The table lists the band gap, density and volume per atom of 9 crystals of space group Pna2_1 that contain oxygen, calculated with PBEsol in Quantum ESPRESSO. Unlike the other columns, the mean atomic mass follows directly from the formula.

| crystal | band gap (eV) | density (g/cm³) | mean atomic mass (u) | volume per atom (Å³) |
|---|---|---|---|---|
| GaCuO2 | 0.2 | 5.897 | 41.32 | 11.634 |
| AlCuO2 | 0.6 | 4.660 | 30.63 | 10.915 |
| SbO2 | 2.0 | 6.528 | 51.25 | 13.037 |
| CdTiO3 | 2.4 | 6.309 | 41.65 | 10.965 |
| NbAsO4 | 2.8 | 4.890 | 38.64 | 13.120 |
| NaGaO2 | 2.9 | 3.907 | 31.18 | 13.252 |
| LiGaO2 | 3.3 | 4.194 | 27.17 | 10.756 |
| CsAlSiO4 | 4.7 | 3.673 | 36.00 | 16.271 |
| SiO2 | 5.7 | 2.211 | 20.03 | 15.039 |

GaCuO2 shows the smallest band gap, 0.2 eV, and SiO2 the largest, 5.7 eV. A higher density tends to go with a smaller band gap. Compare SbO2 with GaCuO2: SbO2 has the higher density (6.528 g/cm³ versus 5.897 g/cm³) but the larger band gap (2.0 eV versus 0.2 eV).

As is usual for PBEsol, the calculated band gaps are likely smaller than the measured ones.